The table below lists the density and mean nearest-neighbour distance of 20 crystals that contain carbon, which we calculate with PET-OMAD-S in UPET 0.3.1. The mean atomic mass needs no calculation, since the formula fixes it.

```
crystal             density (g/cm³)  mean nearest-neighbour distance (Å)  mean atomic mass (u)
MgC2 (P4_2/mnm)                2.11                                 1.55                 16.11
ScB2C2 (P4/mbm)                3.39                                 1.71                 18.12
Si7GeC8 (P3m1)                 3.60                                 1.89                 22.83
ZrSi4C5 (R3m)                  3.83                                 1.92                 26.36
Sn2Se6C (C222)                 4.05                                 2.24                 80.36
Si7Ge4SnC4 (P3m1)              4.49                                 2.10                 40.87
Sc2GaC2 (I4/mmm)               4.55                                 2.04                 36.73
Ba2Ag2CS (P-6m2)               6.42                                 2.68                 89.08
TiNb2C3 (Immm)                 7.00                                 2.19                 44.95
VTlC2 (R3m)                    8.18                                 1.96                 69.84
HfNb4C3 (P6_3/mmc)             9.03                                 2.31                 73.27
Mo2C (P-31m)                   9.24                                 2.09                 67.97
Hf2Ti2CN (P2)                  9.27                                 2.13                 79.79
Ta2Nb2SiC3 (R3m)              10.21                                 2.25                 76.48
HfVCN (R3m)                   10.41                                 2.13                 63.86
HfNbC (R3m)                   10.50                                 2.20                 94.47
HfNbC2 (P4/nmm)               10.57                                 2.23                 73.85
VW3CN3 (Cm)                   12.48                                 1.97                 82.06
Ta3NbC2 (C2/m)                13.38                                 2.18                109.96
ZrTa4WC6 (P3m1)               13.39                                 2.21                 89.24
```

The table places Ba2Ag2CS at one end of the mean nearest-neighbour distance range, with 2.68 Å, and MgC2 at the other, with 1.55 Å. The table shows a tendency for mean nearest-neighbour distance and mean atomic mass to rise together.

The tendency does not hold for TiNb2C3 and VW3CN3. With 2.19 Å against 1.97 Å, TiNb2C3 has the larger mean nearest-neighbour distance, yet its mean atomic mass (44.95 u) is lower than that of VW3CN3 (82.06 u). We see the same break for HfNb4C3 compared with Ta3NbC2. The mean nearest-neighbour distance of HfNb4C3 is larger, at 2.31 Å against 2.18 Å for Ta3NbC2, while its mean atomic mass is lower, at 73.27 u against 109.96 u. The mean nearest-neighbour distance of TiNb2C3 (2.19 Å) is close to that of Ta3NbC2 (2.18 Å), while their mean atomic masses differ clearly: 44.95 u against 109.96 u.